None of the numbers in this table were measured. They are the minimum direct gaps of 16 crystals of space group R-3m, computed with HSE06@PBE in GPAW. The atomic positions and cell shapes come from an earlier relaxation with PBE, a different method from the one used for the values themselves. One column is different in kind: the mean atomic mass is simply worked out from the formula of each crystal.

```
crystal    minimum direct gap (eV)  mean atomic mass (u)
RbBiO2                        2.74                 81.61
NaYF4                         8.83                 31.31
PtPbF6                        4.11                 64.53
LiAlO2                        8.04                 16.48
Pb2SeS                        0.81                131.36
InAlN2                        3.19                 42.45
Li2BrCl                       6.12                 32.31
MgZrN2                        3.34                 35.89
MgCN2                         5.78                 16.08
Zr3PtS8                       1.64                 60.44
CsRbBr2                       5.30                 94.55
BaPbCl2F2                     5.22                 75.57
LiGaO2                        5.58                 27.17
Cs2O                          2.33                 93.94
LiInO2                        3.76                 38.44
NaLiCl2                       6.72                 25.21
```

The minimum direct gap ranges from 0.81 eV for Pb2SeS up to 8.83 eV for NaYF4. Crystals with a higher mean atomic mass tend to have a smaller minimum direct gap. One exception is CsRbBr2. Its mean atomic mass of 94.55 u is higher than the 42.45 u of InAlN2, but its minimum direct gap, at 5.30 eV, is larger than that of InAlN2, at 3.19 eV. Consider LiAlO2 8.04 eV, LiGaO2 5.58 eV, LiInO2 3.76 eV. As one element is replaced by the next heavier member of its group, the minimum direct gap decreases each time.